**Sulfur-doped crystals: substitution energy, change in volume per atom and distance to the site's neighbours**

Using the unnamed code at the r2SCAN level, the substitution energy, change in volume per atom and distance to the site's neighbours were obtained for 12 sulfur-doped crystals. They are listed below.

| crystal | crystal structure | defect | substitution energy (eV) | change in volume (%) | mean distance to neighbours (Å) |
|---|---|---|---|---|---|
| ZrSiO4 | I4_1/a | S-doped, cell of 24 atoms | 5.604 | 5.120 | 2.16 |
| LiNbO3 | R-3 | S-doped, cell of 40 atoms | 3.571 | 3.876 | 2.40 |
| SrTiO3 | I4/mcm | S-doped, cell of 40 atoms | 4.436 | 3.341 | 2.30 |
| CdO | rock salt | S-doped, cell of 32 atoms | 1.893 | 3.268 | 2.52 |
| Zr8CN7 | C2/m | S-doped, cell of 32 atoms | 2.001 | 2.995 | 2.50 |
| Hf3TiC2N2 | P4mm | S-doped, cell of 32 atoms | 1.207 | 2.882 | 2.47 |
| WMoN2 | P6_3/mmc | S-doped, cell of 32 atoms | 2.229 | 2.827 | 2.32 |
| Ta2F | Fmmm | S-doped, cell of 36 atoms | 2.002 | 1.172 | 2.28 |
| Ga2In5As5P2 | R3m | S-doped, cell of 42 atoms | 0.049 | 0.657 | 2.61 |
| Ta2O5 | Cmmm | S-doped, cell of 42 atoms | 4.106 | 0.278 | 2.39 |
| HgSe | zinc blende | S-doped, cell of 54 atoms | 0.084 | -0.468 | 2.59 |
| Ga2HgSe4 | I-4 | S-doped, cell of 35 atoms | -0.129 | -0.637 | 2.40 |

Where the change in volume per atom is larger, the substitution energy is mostly higher too. The tendency does not hold for S-doped CdO and S-doped Ta2O5. Although S-doped CdO has the larger change in volume per atom of the two (3.268 %, 0.278 %), its substitution energy of 1.893 eV is lower than the 4.106 eV of S-doped Ta2O5.